**A table of layer spacing, energy above the bulk and minimum direct gap for sheets that contain sulfur**

The table gives calculated layer spacing, energy above the bulk and minimum direct gap for 10 sheets that contain sulfur. The calculations were done in CP2K at the PBE+D3 level.

| crystal | form | layer spacing (Å) | energy above the bulk (J/m²) | minimum direct gap (eV) |
|---|---|---|---|---|
| Bi2S3 | 2 layers | 9.157 | 0.367 | 0.7 |
| InBi2SbS6 | 2 layers | 8.892 | 0.381 | 1.0 |
| Sb4Te3Se2S | 2 layers | 9.887 | 0.373 | 0.4 |
| Bi2S2O | 2 layers | 14.036 | 0.676 | 0.7 |
| SnSeS | 3 layers | 6.049 | 0.325 | 1.1 |
| Sn2Se3S | 3 layers | 6.043 | 0.346 | 0.8 |
| In2SeS | 3 layers | 8.281 | 0.298 | 0.9 |
| SnS2 | 5 layers | 5.816 | 0.343 | 1.6 |
| Cd2SbPS6 | 2 layers | 6.657 | 0.310 | 1.3 |
| Sb2S3 | 2 layers | 9.152 | 0.344 | 0.5 |

The layer spacing ranges from 5.816 Å for SnS2 up to 14.036 Å for Bi2S2O. When we compare the layer spacing with the minimum direct gap, we see that a larger layer spacing usually comes with a smaller minimum direct gap. This does not hold for InBi2SbS6 and Sn2Se3S, though: the layer spacing of InBi2SbS6 is larger (8.892 Å compared with 6.043 Å), yet its minimum direct gap is larger than that of Sn2Se3S (1.0 eV compared with 0.8 eV). The 3 crystals that contain tin have a mean layer spacing of 5.969 Å, compared with 9.437 Å for the others.